**Point defects in crystals that contain fluorine: maximum gap near the Fermi level, maximum atomic spin moment, change in volume per atom and distance to the site's neighbours**

Here we give calculated maximum gap near the Fermi level, maximum atomic spin moment, change in volume per atom and distance to the site's neighbours for 6 point defects in crystals that contain fluorine. All values come from PBEsol runs in the unnamed code.

| crystal | crystal structure | defect | max. gap near the Fermi level (eV) | max. spin moment of an atom (μB) | change in volume (%) | mean distance to neighbours (Å) |
|---|---|---|---|---|---|---|
| MnNiF6 | R-3 | Sn-doped, cell of 32 atoms | 0.9 | 2.597 | 3.2 | 1.9743 |
| PaNa3F8 | I4/mmm | 12.5% O | 2.7 | 0.759 | 2.2 | 2.4479 |
| KMgF3 | cubic perovskite | Cu-doped, cell of 40 atoms | 4.4 | 0.754 | 0.4 | 2.0139 |
| RbCOF3 | P2_1/c | N-doped, cell of 24 atoms | 3.9 | 0.357 | 1.4 | 1.3079 |
| CsKAs2F12 | P-1 | 25% Si | 5.3 | 0.159 | -0.8 | 1.6916 |
| CaF2 | fluorite | 25% K | 7.0 | 0.127 | 7.8 | 2.5444 |

Of all entries, CaF2 with 25% K has the largest maximum gap near the Fermi level, at 7.0 eV, and Sn-doped MnNiF6 the smallest, at 0.9 eV. Crystals with a larger maximum gap near the Fermi level tend to have a smaller maximum atomic spin moment. Compare Cu-doped KMgF3 and N-doped RbCOF3: Cu-doped KMgF3 has the larger maximum gap near the Fermi level, 4.4 eV against 3.9 eV, yet its maximum atomic spin moment of 0.754 μB is larger than the 0.357 μB found for N-doped RbCOF3.